# Product of resistivity and mean free path and lattice parameter a of crystals of space group P3m1

We ran PBE calculations in GPAW 26.7.0 for 15 crystals of space group P3m1. The table shows the resulting product of resistivity and mean free path and lattice parameter a. Mean atomic masses were not calculated. They were taken from the formulas.

```
crystal  resistivity × mean free path (×10⁻¹⁶ Ω m²)  mean atomic mass (u)  a (Å)
NbAlC2                                         39.9                 35.98   3.56
NbSiC2                                         10.6                 36.25   3.21
TaWGe                                          13.7                145.81   3.20
TaSi2C3                                        20.0                 45.53   3.18
HfMoC                                          21.1                 95.48   3.14
MoSi2C3                                        29.2                 31.36   3.11
WSi2C3                                         23.9                 46.01   3.11
TaWC                                           11.1                125.60   3.10
TaWN                                            6.6                126.27   3.06
VMoC                                            9.8                 52.97   2.99
CrMoC                                           7.7                 53.32   2.95
TiCrC                                          13.6                 37.29   2.92
AlCuPt                                          8.5                 95.20   2.85
AlPtIr                                         10.4                138.09   2.83
AlCoPt                                          9.6                 93.67   2.78
```

Where the lattice parameter a is larger, the product of resistivity and mean free path is usually larger too. Compare TaWN (lattice parameter a 3.06 Å, product of resistivity and mean free path 6.6 ×10⁻¹⁶ Ω m²) with AlPtIr (lattice parameter a 2.83 Å, product of resistivity and mean free path 10.4 ×10⁻¹⁶ Ω m²). Here the crystal with the larger lattice parameter a has the smaller product of resistivity and mean free path. Of all entries, NbAlC2 has the largest product of resistivity and mean free path, 39.9 ×10⁻¹⁶ Ω m². TaWN has the smallest one, 6.6 ×10⁻¹⁶ Ω m². MoSi2C3 has a lattice parameter a of 3.11 Å and TaWC one of 3.10 Å. Their product of resistivity and mean free path values, 29.2 ×10⁻¹⁶ Ω m² and 11.1 ×10⁻¹⁶ Ω m², lie well apart. The 10 crystals that contain carbon have a mean product of resistivity and mean free path of 18.7 ×10⁻¹⁶ Ω m². The others average 9.8 ×10⁻¹⁶ Ω m².